All 13 films that contain fluorine in the table were run with PBEsol in SIESTA, and the columns give electron affinity, band gap and ionisation energy.

```
crystal	crystal structure	film	electron affinity (eV)	band gap (eV)	ionisation energy (eV)
Cs2NF(100)	–	7 Å, Cs at the surface	3.1	0.587	3.7
AgHF2(11-20)	R-3m	7.4 Å	4.1	1.990	6.0
CdF2(110)	fluorite	9.7 Å	4.5	2.714	7.2
SrF2(311)	fluorite	8.8 Å	0.6	5.519	6.2
YTeF(11-20)	R-3m	8.2 Å	3.4	1.039	4.5
Cs2PtBr4F2(110)	–	8 Å, F at the surface	4.1	1.534	5.6
CsNbF6(11-20)	R-3	8.0 Å	3.8	5.546	9.4
MgF2(100)	rutile	6.9 Å	2.8	6.248	9.0
Na2ClF(110)	P4/mmm	5.3 Å	1.3	5.493	6.8
PbF2(010)	Pnma	5.8 Å	1.6	4.215	5.8
CsAsF6(11-20)	R-3	7.4 Å	4.3	4.927	9.2
CaF2(111)	fluorite	12.5 Å	0.8	7.133	7.9
NaF(001)	rock salt	13.9 Å	0.6	6.074	6.7
```

Crystals with a higher ionisation energy mostly have a larger band gap as well, though not in every case. Compare CsAsF6(11-20) with NaF(001): CsAsF6(11-20) has the higher ionisation energy, 9.2 eV against 6.7 eV, while its band gap of 4.927 eV is smaller than the 6.074 eV of NaF(001).

CdF2(110) and SrF2(311) break the pattern as well. The ionisation energy of CdF2(110) is higher, at 7.2 eV compared with 6.2 eV, but its band gap (2.714 eV) is smaller than that of SrF2(311) (5.519 eV). CaF2(111) has the largest band gap here (7.133 eV), and Cs2NF(100) the smallest (0.587 eV).